Mean nearest-neighbour distance, estimated Vickers hardness and longitudinal speed of sound of crystals that contain indium

This page collects 7 crystals that contain indium together with their mean nearest-neighbour distance, estimated Vickers hardness and longitudinal speed of sound, which we calculated with RPBE using SIESTA 5.4.2.

| crystal | mean nearest-neighbour distance (Å) | estimated Vickers hardness (GPa) | longitudinal speed of sound (km/s) |
|---|---|---|---|
| In4Sb3As (P-43m) | 2.8195 | 2.9 | 3.5 |
| InAs (Pa-3) | 2.6873 | 3.6 | 3.7 |
| In2AsP (P3m1) | 2.6493 | 4.0 | 4.2 |
| In2AsP (P-4m2) | 2.6546 | 4.1 | 4.2 |
| In3AsP2 (Imm2) | 2.6333 | 4.2 | 4.3 |
| In4AsP3 (P-43m) | 2.6309 | 4.4 | 4.5 |
| In4AsN3 (P-43m) | 2.3217 | 5.4 | 4.7 |

On the whole, the estimated Vickers hardness follows the longitudinal speed of sound: where the longitudinal speed of sound is higher, the estimated Vickers hardness tends to be higher too. In4AsN3 shows the highest longitudinal speed of sound in this set, 4.7 km/s, and In4Sb3As the lowest, 3.5 km/s.